Minimum optical phonon frequency, Young's modulus and maximum zone-centre phonon frequency without LO shift across a set of crystals that contain germanium

The table below lists the minimum optical phonon frequency, Young's modulus and maximum zone-centre phonon frequency without LO shift of 15 crystals that contain germanium, all calculated with PBEsol in the unnamed code.

| crystal | structure | min. optical phonon at Γ (cm⁻¹) | Young's modulus (GPa) | max. phonon at Γ, no LO shift (cm⁻¹) |
|---|---|---|---|---|
| Ag2GeTe3 | Cmc2_1 | 20.3 | 39.4 | 228 |
| ScCdGe | P6_3mc | 15.2 | 80.5 | 229 |
| MgCu2GeTe4 | I-42m | 42.4 | 52.0 | 259 |
| ZnNiGe2 | P-3m1 | 104.2 | 107.8 | 269 |
| SrMgGe | P-6m2 | 62.2 | 56.3 | 289 |
| GaFe6Ge2 | P-62m | 37.6 | 112.9 | 306 |
| Ca3GeAs | Pm-3m | -29.5 | 50.7 | 316 |
| Si3Ge4Pb | R3m | 31.0 | 81.8 | 378 |
| Co4SiGe3 | Cm | 122.7 | 248.2 | 441 |
| RuSiGe | P4/nmm | 116.3 | 214.7 | 451 |
| GeSnO4 | Cmmm | 115.5 | 271.0 | 774 |
| ZrGeO4 | Cmmm | 123.5 | 277.1 | 781 |
| Ge3C5 | P-43m | 223.5 | 429.4 | 830 |
| Si3Ge2PbN8 | Pm | 50.5 | 185.4 | 963 |
| Si4GeSnN8 | Pm | 94.3 | 215.8 | 1056 |

Of the crystals listed, Ge3C5 has the highest Young's modulus (429.4 GPa), while the lowest Young's modulus belongs to Ag2GeTe3 (39.4 GPa). On the whole, the minimum optical phonon frequency follows the Young's modulus, with crystals of higher Young's modulus mostly showing a higher minimum optical phonon frequency. The trend does not hold for every pair. For GaFe6Ge2 the Young's modulus is 112.9 GPa, higher than the 56.3 GPa of SrMgGe, but the minimum optical phonon frequency of GaFe6Ge2 is 37.6 cm⁻¹, which is lower than the 62.2 cm⁻¹ found for SrMgGe. Negative entries in the phonon frequencies listed here should be read as imaginary frequencies, and their presence means that the structure is not stable in the form considered.